### Calculated lattice parameter a and band gap for crystals of space group F-43m that contain fluorine

Here are 13 crystals of space group F-43m that contain fluorine, each with its lattice parameter a and band gap. None of these numbers is measured. They come from PBEsol calculations that I ran in VASP 6.6.1.

\begin{tabular}{lrr}
\hline
crystal & a (Å) & band gap (eV) \\
\hline
RbKVF6 & 9.0003 & 0.000 \\
VTlAgF6 & 8.4719 & 0.000 \\
RbKAlAgF6 & 8.4153 & 2.969 \\
LiTlGeF6 & 7.9961 & 4.351 \\
GaBSF4 & 6.9759 & 0.000 \\
NaInGeF6 & 8.2616 & 3.987 \\
ScBSF4 & 6.8172 & 1.918 \\
RbKNiF6 & 8.2471 & 1.694 \\
CsRbInAgF6 & 8.9567 & 1.695 \\
KNaGeF6 & 8.1585 & 5.952 \\
CsNaGeF6 & 8.4837 & 5.840 \\
NaTlGeF6 & 8.2777 & 5.181 \\
InBSF4 & 7.0316 & 0.000 \\
\hline
\end{tabular}

I looked for a link between the lattice parameter a and the band gap in these crystals and did not find a clear one. Nearly equal lattice parameters a need not mean similar band gaps. RbKNiF6 has 8.2471 Å and 1.694 eV, NaTlGeF6 has 8.2777 Å and 5.181 eV. The 3 crystals that contain sulfur average 6.9416 Å in lattice parameter a. The remaining ones average 8.4269 Å.